### Calculated values for crystals of space group P-43m: elastic constant C11 and shear modulus

Each of the 11 crystals of space group P-43m in the table has been treated with PBE in the unnamed code, and the elastic constant C11 and shear modulus given there are the results of these calculations.

| crystal | C11 (GPa) | shear modulus (GPa) |
|---|---|---|
| Si7Sn | 133 | 53.41 |
| Ag4SO | 59 | 1.36 |
| Na3CuBr4 | 21 | 3.55 |
| Na3CuCl4 | 25 | 4.24 |
| Si3As4 | 97 | 38.45 |
| Al3BAs4 | 124 | 48.82 |
| NbAg3Se4 | 45 | 10.72 |
| Si7C | 178 | 72.24 |
| Al3BN4 | 343 | 144.37 |
| Na3CuI4 | 17 | 3.13 |
| Mg3ZnSe4 | 62 | 18.04 |

Of the crystals listed, Al3BN4 has the highest shear modulus, at 144.37 GPa, and Ag4SO the lowest, at 1.36 GPa. Where the elastic constant C11 is higher, the shear modulus is usually higher too. The tendency is not without exceptions. Thus Ag4SO has a higher elastic constant C11 than Na3CuBr4 (59 GPa against 21 GPa), yet its shear modulus is lower: 1.36 GPa compared with 3.55 GPa. In the series Na3CuCl4 4.24 GPa, Na3CuBr4 3.55 GPa, Na3CuI4 3.13 GPa, one element is replaced at each step by the next member down its group, and the shear modulus falls each time.